## Table of formation energy and density of states near the Fermi level for crystals of space group I4_1/amd

Using VASP 6.6.1 and PBE, the formation energy and density of states near the Fermi level were calculated for 10 crystals of space group I4_1/amd, as listed in the table below. The mean atomic mass in the table is not a calculated result. It follows directly from the formula.

```
crystal,mean atomic mass (u),formation energy (eV/atom),DOS within 0.2 eV of the Fermi level (states/eV per atom)
WB,97,-0.3677,0.31
Tl2Ru,170,0.5351,0.67
MoB,53,-0.5132,0.34
ZrC2,38,1.5553,0.61
ScAuSe2,100,-0.8868,0.26
In2CdGe2,97,0.2091,0.45
Mo2P,74,0.1709,1.36
CrB,31,-0.5326,0.55
PdN2,45,1.8466,0.87
Ti2N,37,-1.3169,0.44
```

Of all the crystals listed, PdN2 comes out with the highest formation energy (1.8466 eV/atom), while Ti2N has the lowest (-1.3169 eV/atom). The density of states near the Fermi level mostly rises along with the formation energy. It does not hold for ZrC2 and Mo2P. Here the crystal with the higher formation energy, ZrC2 (1.5553 eV/atom against 0.1709 eV/atom), is also the one whose density of states near the Fermi level is lower (0.61 states/eV per atom against 1.36 states/eV per atom).